# Formation energy and elastic constant C12 of crystals that contain gold

The formation energy and elastic constant C12 given here for 9 crystals that contain gold are calculated values (PET-OMAD-S, UPET 0.3.1). The mean atomic mass in the table is determined by the composition alone and is not an output of the calculations. The calculations give no information on the synthesizability of all of these crystals. Several exist only as computed structures.

| crystal | structure | mean atomic mass (u) | formation energy (eV/atom) | C12 (GPa) |
|---|---|---|---|---|
| Cs2AuPBr6 | P4/mmm | 97 | −0.984 | 22.37 |
| GaAuSiSe4 | I-4 | 87 | −0.353 | 23.21 |
| LiAuSe | P4/mmm | 94 | −0.315 | 41.51 |
| KAuTe | P6_3/mmc | 121 | −0.601 | 48.20 |
| Zn2InAuSe4 | I-42m | 95 | −0.445 | 52.11 |
| CuAg4AuSn6 | R-3 | 117 | −0.028 | 72.58 |
| MgAgAuSn | F-43m | 112 | −0.228 | 81.94 |
| AuPd2Bi | Heusler | 155 | −0.206 | 134.93 |
| AuPd4 | R-3m | 125 | −0.014 | 160.24 |

- The highest elastic constant C12 in the table is found for AuPd4, with 160.24 GPa. The lowest elastic constant C12 is that of Cs2AuPBr6, with 22.37 GPa.
- Crystals with a higher formation energy tend to have a higher elastic constant C12, although not without exception.
- GaAuSiSe4 and KAuTe do not follow this trend. GaAuSiSe4 has the higher formation energy (−0.353 eV/atom against −0.601 eV/atom), but its elastic constant C12 is lower (23.21 GPa against 48.20 GPa).
- LiAuSe and Zn2InAuSe4 also depart from the trend. LiAuSe has the higher formation energy (−0.315 eV/atom against −0.445 eV/atom) but the lower elastic constant C12 (41.51 GPa against 52.11 GPa).